# Table of formation energy and mean nearest-neighbour distance for crystals of space group R3m

The table holds the formation energy and mean nearest-neighbour distance of 7 crystals of space group R3m. All values are my own calculations with rev-vdW-DF2, run in Quantum ESPRESSO 7.5.

```
crystal,formation energy (eV/atom),mean nearest-neighbour distance (Å)
Ti4GeC2,-0.3430,2.220
Ge2BiSbS5,-0.3427,2.644
Ge2BiSbSe5,-0.2707,2.768
GeSb2Se4,-0.2440,2.792
Ge2BiSbTe5,-0.1239,2.973
ReTe2,0.2311,2.703
Si3GePb2C4,0.4485,2.051
```

As far as I can tell, the formation energy and the mean nearest-neighbour distance vary independently in this table. In the series Ge2BiSbS5 2.644 Å, Ge2BiSbSe5 2.768 Å, Ge2BiSbTe5 2.973 Å, where only one element changes down its group, the mean nearest-neighbour distance increases every time.